**Defect formation energy, outward shift of the neighbours and maximum shift of a host atom in point defects in crystals that contain selenium**

For 11 point defects in crystals that contain selenium, defect formation energy, outward shift of the neighbours and maximum shift of a host atom were calculated with PBEsol, using VASP. The results are collected below.

\begin{tabular}{lrrrrr}
\hline
crystal & crystal structure & defect & defect formation energy (eV) & mean outward shift of neighbours (Å) & max. shift of a host atom (Å) \\
\hline
K2Se & I4/mmm & Se-on-K antisite, +1.5\% biaxial strain in the (001) plane, cell of 24 atoms & 5.665 & 0.1 & 0.441 \\
Ca4Te3Se & Pm-3m & Te-on-Ca antisite (next to 6 Te), cell of 32 atoms & 5.654 & 0.0 & 0.176 \\
ZnCd3Se2S2 & P3m1 & S vacancy (next to 1 Cd and 3 Zn), cell of 31 atoms & 2.870 & 0.0 & 0.875 \\
Nb4GaSe8 & F-43m & Se vacancy (4-fold site), cell of 25 atoms & 2.793 & -0.1 & 0.683 \\
CdPb3Te2Se2 & R-3m & Se-on-Pb antisite (next to 6 Se), cell of 32 atoms & 2.079 & -0.1 & 0.383 \\
AlGaCu2Se4 & I-4 & Ga-on-Al antisite, cell of 32 atoms & 0.575 & 0.0 & 0.022 \\
Cd4Te2SeS & Pm & Te-on-S antisite, cell of 32 atoms & 0.347 & 0.2 & 0.233 \\
ZnCu2SiSe4 & I-4 & Zn-on-Si antisite, cell of 32 atoms & 0.337 & 0.1 & 0.110 \\
Zn2Pb6Se5S3 & Pm & Se-on-S antisite (next to 3 Zn), cell of 32 atoms & -0.027 & 0.1 & 0.102 \\
MnCdSe2 & C2/m & Cd-on-Mn antisite, cell of 32 atoms & -0.131 & 0.1 & 0.097 \\
Cd2HgSe3 & P3m1 & Cd-on-Hg antisite, cell of 24 atoms & -0.716 & 0.0 & 0.016 \\
\hline
\end{tabular}

Most crystals with a larger maximum shift of a host atom also have a higher defect formation energy, with some exceptions. The trend does not always hold. The S vacancy in ZnCd3Se2S2 has a larger maximum shift of a host atom than the Se-on-K antisite in K2Se (0.875 Å against 0.441 Å), yet its defect formation energy is lower: 2.870 eV compared with 5.665 eV. The tendency likewise fails for the Se vacancy in Nb4GaSe8 and the Te-on-Ca antisite in Ca4Te3Se. With 0.683 Å against 0.176 Å, the Se vacancy in Nb4GaSe8 has the larger maximum shift of a host atom, while its defect formation energy (2.793 eV) is lower than that of the Te-on-Ca antisite in Ca4Te3Se (5.654 eV). No crystal in the table exceeds the maximum shift of a host atom of the S vacancy in ZnCd3Se2S2, 0.875 Å, and none falls below that of the Cd-on-Hg antisite in Cd2HgSe3, 0.016 Å.